Films with (100) faces that contain nitrogen: minimum direct gap, surface energy, ionisation energy and mean nearest-neighbour distance

For 8 films with (100) faces that contain nitrogen, the minimum direct gap, surface energy, ionisation energy and mean nearest-neighbour distance were calculated with r2SCAN in the unnamed code and are given in the table.

```
crystal	crystal structure	film	minimum direct gap (eV)	surface energy (J/m²)	ionisation energy (eV)	mean nearest-neighbour distance (Å)
Al2GaInN4(100)	I-4	4.5 Å	1.2	2.5	4.60	1.8055
GaAlN2(100)	P-4m2	4.7 Å	1.9	2.4	5.48	1.8430
SiGeN2O(100)	P2_1	9.5 Å	3.6	1.8	6.97	1.6742
Sc2GaN3(100)	Cmc2_1	16.1 Å	1.4	1.7	3.05	2.0030
Sc5AlN6(100)	C2/m	19.9 Å	0.5	1.2	3.46	2.1602
TaZn2N3(100)	Cmc2_1	4.9 Å	2.8	1.2	5.58	1.9168
YSc2InN4(100)	I-4m2	9.3 Å	1.3	1.1	3.80	2.2225
Y2ScInN4(100)	I-4m2	12.0 Å	1.6	1.1	3.75	2.2847
```

The mean surface energy is 2.2 J/m² among the 3 crystals that contain gallium and 1.3 J/m² among the rest. Crystals with a larger mean nearest-neighbour distance mostly have a lower surface energy. Al2GaInN4(100) goes against this: its mean nearest-neighbour distance is larger than that of SiGeN2O(100) (1.8055 Å against 1.6742 Å), yet its surface energy is higher (2.5 J/m² against 1.8 J/m²).